# Minimum direct gap, electron affinity and ionisation energy of films with (11-20) faces: calculated values

Calculations with PBE in SIESTA gave the minimum direct gap, electron affinity and ionisation energy for 14 films with (11-20) faces, which are tabulated below. Prior to these calculations, the structures were relaxed with PBEsol.

```
crystal,crystal structure,film,minimum direct gap (eV),electron affinity (eV),ionisation energy (eV)
Li2NbBiO6(11-20),R-3,7.8 Å,0.99,5.895,6.880
ZnSiN2(11-20),R3m,6.1 Å,1.58,4.091,5.612
Cd5TeSeS3(11-20),R3m,8.5 Å,1.65,3.873,5.525
Lu2Tl5Bi3Te10(11-20),–,"11 Å, Lu at the surface",0.78,3.860,4.289
AlAuO2(11-20),R-3m,8.7 Å,0.74,3.821,4.561
Al2Ga2InSb5(11-20),R3m,8.8 Å,1.19,3.805,4.531
In3SbAsP(11-20),P3m1,8.7 Å,1.06,3.674,4.730
In2SbP(11-20),R3m,8.8 Å,1.08,3.632,4.714
CdSiTeC(11-20),P3m1,3.9 Å,1.58,3.535,5.053
GaIn4Sb3As2(11-20),R3m,4.4 Å,1.59,3.474,4.802
CuAgI2(11-20),P3m1,6.5 Å,2.17,3.200,5.328
Mg2Zn2CdS5(11-20),R3m,5.9 Å,2.88,3.140,6.005
Sc2O3(11-20),R-3,10.7 Å,3.75,2.545,6.294
LaYO3(11-20),P-3m1,7.6 Å,3.25,0.681,3.849
```

The minimum direct gap tended to fall as the electron affinity rose. One deviation concerned Cd5TeSeS3(11-20) and In2SbP(11-20). Although Cd5TeSeS3(11-20) had the larger electron affinity, with 3.873 eV against 3.632 eV, its minimum direct gap (1.65 eV) was larger than that of In2SbP(11-20) (1.08 eV). ZnSiN2(11-20) and In3SbAsP(11-20) formed a further exception: the electron affinity of ZnSiN2(11-20) was larger (4.091 eV against 3.674 eV), whereas its minimum direct gap was larger (1.58 eV against 1.06 eV).